### Density of states near the Fermi level and work function of films with (11-20) faces

This table brings together 9 films with (11-20) faces and reports their density of states near the Fermi level and work function, which we compute with HSE06 in the unnamed plane-wave code. Before these calculations, the crystal structures had been relaxed with r2SCAN.

| crystal | crystal structure | film | DOS within 0.2 eV of the Fermi level (states/eV per atom) | work function (eV) |
|---|---|---|---|---|
| Mo2O3(11-20) | R-3c | 9.3 Å | 0.15 | 4.0 |
| TiV2C2(11-20) | R-3m | 5.9 Å | 0.32 | 3.5 |
| TiSe(11-20) | NiAs type | 10.1 Å | 0.34 | 3.7 |
| Ta2N(11-20) | P-31m | 7.9 Å | 0.38 | 3.9 |
| Hf4BiAsP2(11-20) | P-6m2 | 7.5 Å | 0.41 | 4.1 |
| VGe2(11-20) | P6_222 | 4.0 Å | 0.46 | 4.5 |
| Ti3Al2Mo(11-20) | P-3m1 | 8.9 Å | 0.48 | 4.7 |
| Sc4GaPt3(11-20) | R-3m | 9.3 Å | 0.52 | 3.7 |
| SrPdP(11-20) | P6_3/mmc | 10.2 Å | 0.54 | 3.7 |

The work function ranges from 3.5 eV for TiV2C2(11-20) to 4.7 eV for Ti3Al2Mo(11-20). In this set, the work function does not follow the density of states near the Fermi level in any recognizable way.